### Table of crystals that contain nitrogen with volume per atom, formation energy and density

Below are 12 crystals that contain nitrogen. Their volume per atom, formation energy and density were calculated with RPBE. The program was Quantum ESPRESSO. Note the difference between the columns. The mean atomic mass follows from the formula, not from the calculations.

| crystal | volume per atom (Å³) | formation energy (eV/atom) | density (g/cm³) | mean atomic mass (u) |
|---|---|---|---|---|
| CdGeN2 (P3m1) | 14.4 | 0.477 | 6.15 | 53.26 |
| WN (wurtzite) | 12.0 | 0.076 | 13.66 | 98.92 |
| HfGeN2 (P4/mmm) | 12.2 | -0.334 | 9.50 | 69.78 |
| MgGeN2 (P3m1) | 12.6 | -0.228 | 4.12 | 31.24 |
| AlBN2 (P3m1) | 8.4 | -0.768 | 3.23 | 16.45 |
| ZrHfN2 (P4/mmm) | 12.1 | -1.554 | 10.23 | 74.43 |
| HfWN2 (P-6m2) | 11.3 | -0.695 | 14.38 | 97.59 |
| MoN (WC type) | 10.3 | -0.160 | 8.89 | 54.98 |
| TaVN (P3m1) | 12.3 | -0.735 | 11.03 | 81.97 |
| B2PN (R3m) | 8.9 | -0.172 | 3.10 | 16.65 |
| VN (rock salt) | 8.9 | -0.830 | 6.09 | 32.47 |
| Ta2MoN3 (R32) | 10.8 | -0.710 | 12.81 | 83.31 |

Crystals with a higher density mostly have a higher mean atomic mass as well. The tendency does not hold for AlBN2 and B2PN. The density of AlBN2 is 3.23 g/cm³, that of B2PN is 3.10 g/cm³. The mean atomic mass of AlBN2 is 16.45 u, that of B2PN is 16.65 u, so it is lower for AlBN2. B2PN has the heavier atoms. Still, it is the less dense of the two. Its atoms take up more room, 8.9 Å³ per atom against 8.4 Å³ for AlBN2. Density is mean atomic mass over volume per atom, so this explains the result.